For 15 crystals that contain indium, the mean nearest-neighbour distance and minimum optical phonon frequency were calculated with MACE-MPA-0 using MACE. The results are tabulated below. The mean atomic mass in the table was not calculated in these runs. It follows from the formula.

| crystal | structure | mean nearest-neighbour distance (Å) | mean atomic mass (u) | min. optical phonon at Γ (cm⁻¹) |
|---|---|---|---|---|
| InB2PN2 | P3m1 | 1.66 | 32.6 | 86.3 |
| InCoO3 | P6_3/mmc | 2.03 | 44.4 | −71.7 |
| GaInCu2O4 | P-3m1 | 1.93 | 47.0 | 44.7 |
| InCdS2Cl | P2/m | 2.60 | 65.4 | −28.3 |
| Al2GaIn2As5 | Cm | 2.52 | 72.8 | 51.6 |
| InSbS2 | P-6m2 | 2.74 | 75.2 | −31.1 |
| Lu2In3N5 | Immm | 2.34 | 76.4 | 86.3 |
| InCo2 | C2/m | 2.53 | 77.6 | 67.0 |
| In2Se2S | P-6m2 | 2.67 | 83.9 | −121.7 |
| Ba3In2Se3O3 | Imm2 | 2.49 | 84.2 | −119.1 |
| In2Cu3Ag | Amm2 | 2.71 | 88.0 | −36.6 |
| LiIn2Sn | Heusler | 3.22 | 88.8 | 76.2 |
| Ga4InSb4P | I-4 | 2.56 | 91.2 | 62.2 |
| GaIn2W2C | Amm2 | 2.50 | 113.2 | 14.4 |
| InAu2Sn2Pb | R3m | 2.92 | 158.9 | 32.3 |

The minimum optical phonon frequency of Al2GaIn2As5 (51.6 cm⁻¹) differed clearly from that of Ba3In2Se3O3 (−119.1 cm⁻¹), even though their mean nearest-neighbour distance was nearly equal (2.52 Å and 2.49 Å). No clear tendency linked the minimum optical phonon frequency to the mean nearest-neighbour distance among these crystals. The 3 crystals that contain sulfur had a mean minimum optical phonon frequency of −60.4 cm⁻¹. The others had a mean of 24.5 cm⁻¹.

In the phonon table, a minus sign marked an imaginary frequency. A structure with such a frequency was not stable in this form.